Calculated density, formation energy and lattice parameter a for crystals of space group P4/m

We now look at 8 crystals of space group P4/m. Their density, formation energy and lattice parameter a, as given below, come from PBE calculations carried out in SIESTA. The mean atomic mass is not a calculated result. It follows directly from the chemical formula.

```
crystal	mean atomic mass (u)	density (g/cm³)	formation energy (eV/atom)	a (Å)
Tl2SnPbI6	150	5.344	-0.809	8.5836
Ag2SnPbI6	130	4.960	-0.363	8.5331
Na2SnPbI6	113	4.128	-0.984	8.5721
Li2SnPbI6	110	4.078	-0.852	8.5513
Sr4ZrHf3O12	58	6.926	-3.528	5.7904
Sr4Zr3HfO12	50	5.844	-3.497	5.8037
Li2TaNbO6	38	5.522	-2.686	5.4087
Li5LaSi4	29	2.680	-0.137	7.6975
```

- Crystals with a larger lattice parameter a mostly have a higher mean atomic mass as well, although this is a tendency rather than a strict rule.
- Not every pair follows this. Although Li5LaSi4 has a larger lattice parameter a than Sr4ZrHf3O12 (7.6975 Å against 5.7904 Å), its mean atomic mass is lower (29 u against 58 u).
- For the 3 crystals that contain oxygen, the mean lattice parameter a comes to 5.6676 Å. The remaining crystals average 8.3875 Å.